The following table reports calculated values of the band gaps for 11 crystals that contain zinc, obtained at the PBE+D3 level in Quantum ESPRESSO. Before these calculations, all structures were relaxed using r2SCAN. The mean atomic mass given in the table is not a calculated result but follows directly from the chemical formula.

```
crystal             mean atomic mass (u)  band gap (eV)
ZnSe (P3m1)                        72.18          1.296
MgZn5Al4N8 (C2)                    31.73          1.417
Mg5ZnAl4N8 (P1)                    22.60          2.507
Zn3Al2N4 (C2/c)                    34.01          1.337
Zn3Hg3Te5Se (P3m1)                126.24          0.000
ZnTe (P3m1)                        96.49          1.250
CdZnS2 (Ima2)                      60.48          1.399
MgZn2O3 (P6_3mc)                   33.84          1.434
Mg2ZnO3 (P-3m1)                    27.00          3.204
Mg3Zn3Al4N8 (C2)                   27.17          1.953
ZnS (P3m1)                         48.72          2.159
```

In most of these crystals a larger band gap is matched by a lower mean atomic mass, although this holds as a tendency rather than a rule. One pair that goes against it is ZnS and MgZn5Al4N8. Although ZnS has the larger band gap, 2.159 eV compared with 1.417 eV, its mean atomic mass of 48.72 u is higher than the 31.73 u of MgZn5Al4N8. Averaged over the 5 crystals that contain magnesium, the band gap is 2.103 eV, while the other crystals average 1.240 eV.